### Crystals of space group Pm-3m that contain nitrogen and their lattice parameter a and elastic constant C44

The table below lists lattice parameter a and elastic constant C44 for 16 crystals of space group Pm-3m that contain nitrogen. All values were calculated with r2SCAN in the unnamed plane-wave code.

| crystal | a (Å) | C44 (GPa) |
|---|---|---|
| La3ScN | 5.18 | 34.7 |
| La3AlN | 5.10 | 42.1 |
| Y3MgN | 4.88 | 59.1 |
| Y3ZnN | 4.76 | 62.5 |
| YSc3N | 4.65 | 32.2 |
| Zr3InN4 | 4.62 | 96.7 |
| Hf3InN4 | 4.58 | 96.1 |
| Sc3InN4 | 4.54 | 161.0 |
| Sc3ZrN4 | 4.52 | 176.5 |
| Nb4C3N | 4.46 | 166.3 |
| YGa3N4 | 4.46 | 158.1 |
| Sc3InN | 4.45 | 92.1 |
| Sc3TiN4 | 4.42 | 187.5 |
| Ti3InN4 | 4.36 | 154.6 |
| YAl3N4 | 4.36 | 211.5 |
| Ti4C3N | 4.30 | 208.2 |

YAl3N4 comes out with the highest elastic constant C44, 211.5 GPa. At the other end is YSc3N, with 32.2 GPa. Lattice parameter a and elastic constant C44 mostly move in opposite directions. Where the lattice parameter a is larger, the elastic constant C44 is usually lower.

Against this, Sc3InN4 has a larger lattice parameter a than Sc3InN (4.54 Å against 4.45 Å). Its elastic constant C44, 161.0 GPa, is higher than that of Sc3InN, 92.1 GPa. Only one element changes along Ti3InN4 154.6 GPa, Zr3InN4 96.7 GPa, Hf3InN4 96.1 GPa, going down a group. The elastic constant C44 falls at each step. The 3 crystals that contain titanium have a mean elastic constant C44 of 183.4 GPa. The others average 106.8 GPa.